Crystals of three elements: calculated densities of states near the Fermi level

We calculated the densities of states near the Fermi level of 10 crystals of three elements at the r2SCAN+rVV10 level with VASP. The values are listed in the table below. The structures employed here were taken from earlier relaxations performed with PBE. The mean atomic mass is fixed by the chemical formula and is therefore not a result of the calculations.

```
crystal,mean atomic mass (u),DOS within 0.2 eV of the Fermi level (states/eV per atom)
In2SbP (R3m),96,0.034
HfSnSe4 (Cmmm),102,0.154
MnCuAs (P4/nmm),64,0.203
SrAl2In2 (Imm2),74,0.236
Cu3AgPt (R3m),99,0.317
CaOsO3 (I4/mcm),56,0.511
LaPtGe (I4_1md),136,0.566
ZrVMn (Imma),66,0.734
MgPdF4 (Cmmm),34,0.897
Ta3Nb3Pb2 (R32),154,1.035
```

The data do not reveal any clear connection between the density of states near the Fermi level and the mean atomic mass. The density of states near the Fermi level ranges from 0.034 states/eV per atom for In2SbP to 1.035 states/eV per atom for Ta3Nb3Pb2.